# Calculated volume per atom and density of crystals that contain nitrogen

Calculations with rVV10 in VASP gave the volume per atom and density shown below for 11 crystals that contain nitrogen.

| crystal | structure | volume per atom (Å³) | density (g/cm³) |
|---|---|---|---|
| H4C8N | P-1 | 9.97 | 1.5 |
| H13C14S2N2 | P-1 | 9.93 | 1.5 |
| H5C5N3O | P-1 | 9.18 | 1.6 |
| H5C5SN3 | P-1 | 10.33 | 1.6 |
| B2SbN | P-3m1 | 13.31 | 4.9 |
| In2IN | P-6m2 | 28.96 | 5.3 |
| ZnN | zinc blende | 12.24 | 5.4 |
| InBN2 | C2/m | 11.70 | 5.4 |
| InN | zinc blende | 16.36 | 6.5 |
| ZrNb2VN4 | P3m1 | 10.94 | 7.3 |
| HfTiN2 | R3m | 13.69 | 7.7 |

In2IN and ZnN have nearly the same density (5.3 g/cm³ and 5.4 g/cm³) but clearly different volumes per atom (28.96 Å³ and 12.24 Å³). As a rule, the volume per atom is larger for the crystals whose density is higher. Compare ZrNb2VN4 and In2IN. The density is 7.3 g/cm³ for ZrNb2VN4 and 5.3 g/cm³ for In2IN, and the volume per atom is 10.94 Å³ for ZrNb2VN4 and 28.96 Å³ for In2IN. The crystal with the higher density thus has the smaller volume per atom, against the tendency. Density is the mean atomic mass divided by the volume per atom. With mass in u and volume in Å³, multiplying by 1.6605 gives g/cm³. Averaged over the 4 crystals that contain carbon, the density is 1.6 g/cm³. Over the remaining crystals it is 6.1 g/cm³.

Some of these crystals exist only on paper, and calculations of this kind do not show which ones can be made.